Volume per atom and formation energy of crystals of space group Fmm2

Listed below are the volume per atom and formation energy of 8 crystals of space group Fmm2. All values were obtained from calculations with r2SCAN in VASP 6.6.1.

| crystal | volume per atom (Å³) | formation energy (eV/atom) |
|---|---|---|
| Cs2Sr8Si3S5 | 33.22 | -1.12 |
| Rb2Sr8Si3S5 | 31.59 | -1.14 |
| Ga2In2Te3Se | 30.18 | -0.29 |
| K2Sr8Si3S5 | 30.15 | -1.17 |
| Zr5HfAgAu2 | 21.02 | -0.35 |
| Ag2Hg4Pd3 | 18.29 | -0.08 |
| Ba3Ti2O7 | 14.36 | -3.37 |
| Al3Cu2Ru | 13.60 | -0.22 |

No clear relation between the formation energy and the volume per atom is seen in this table. Cs2Sr8Si3S5 is found to have the largest volume per atom in the table (33.22 Å³), while Al3Cu2Ru has the smallest (13.60 Å³).

A mean volume per atom of 31.65 Å³ is found for the 3 crystals that contain silicon, compared with 19.49 Å³ for the rest. Along K2Sr8Si3S5 30.15 Å³, Rb2Sr8Si3S5 31.59 Å³, Cs2Sr8Si3S5 33.22 Å³, where only one element moves down its group, each step is accompanied by a rise in the volume per atom.